### Computed maximum shift of a host atom, defect formation energy and outward shift of the neighbours of titanium vacancies

I ran SevenNet-0+D3(BJ) calculations in SevenNet 0.13.0 for 6 titanium vacancies, and the table gives their maximum shift of a host atom, defect formation energy and outward shift of the neighbours.

| crystal | crystal structure | defect | max. shift of a host atom (Å) | defect formation energy (eV) | mean outward shift of neighbours (Å) |
|---|---|---|---|---|---|
| TiGeO4 | Cmmm | Ti vacancy, cell of 23 atoms | 0.2 | 14.7 | 0.1 |
| TiBrN | Pmmn | Ti vacancy, cell of 23 atoms | 0.3 | 8.6 | 0.2 |
| BaSrTi2O6 | P4mm | Ti vacancy (site 1 of 2), cell of 29 atoms | 0.3 | 14.2 | 0.1 |
| KLaTi2O6 | Amm2 | Ti vacancy, cell of 29 atoms | 0.3 | 14.3 | 0.1 |
| Mg2TiO4 | spinel | Ti vacancy, cell of 27 atoms | 0.3 | 15.7 | 0.3 |
| Rb4TiSe4 | P-43m | Ti vacancy, cell of 35 atoms | 0.8 | 5.6 | 0.7 |

The maximum shift of a host atom and the outward shift of the neighbours tend to move together in this set: crystals with a larger maximum shift of a host atom usually have a larger outward shift of the neighbours.

I treat the defects as neutral and give their energies for atoms exchanged with the pure elements.